### Computed values for crystals that contain silicon: formation energies

For 7 crystals that contain silicon, the formation energies were calculated with PBE, using GPAW 26.7.0, and are collected in the table below. The mean atomic mass is not a result of the calculations. It follows directly from the chemical formula.

| crystal | mean atomic mass (u) | formation energy (eV/atom) |
|---|---|---|
| SiC (Imm2) | 20 | 0.356 |
| TiTaSiC3 (C222) | 49 | 0.019 |
| CrMo5Si2 (P-4m2) | 73 | −0.294 |
| ZrSi2GeSn2N8 (Pm) | 41 | −0.338 |
| Ni3PdSi4 (R3) | 49 | −0.344 |
| CoPtRuSi6 (Cmmm) | 58 | −0.382 |
| Pt3IrSi3Ge (Pm) | 117 | −0.617 |

With 0.356 eV/atom, the formation energy of SiC is the highest in the table. The formation energy of Pt3IrSi3Ge, −0.617 eV/atom, is the lowest. As a tendency, a higher formation energy goes with a lower mean atomic mass. A few crystals may depart from it. The trend does not hold for CrMo5Si2 and Ni3PdSi4. Although CrMo5Si2 has the higher formation energy, −0.294 eV/atom compared with −0.344 eV/atom, its mean atomic mass of 73 u is higher than that of Ni3PdSi4, 49 u.